The table below lists the in-plane Young's modulus and band gap of 11 single layers that contain carbon. All values were calculated with PBEsol in GPAW 26.7.0.

```
crystal	in-plane Young's modulus (N/m)	band gap (eV)
H6CNF	8	5.1
TaSbC2	140	1.2
VSbC2	133	0.6
GeSn3C4	107	1.4
C	347	0.0
Ge3SnC4	129	2.1
SiPbCS	55	0.6
Si5C3	124	1.3
SnC	99	1.1
GeC	145	2.1
GeSnC2	117	1.7
```

In these data, the band gap and the in-plane Young's modulus appear unrelated. Of all crystals in the table, H6CNF has the largest band gap, at 5.1 eV. The smallest band gap belongs to C, at 0.0 eV.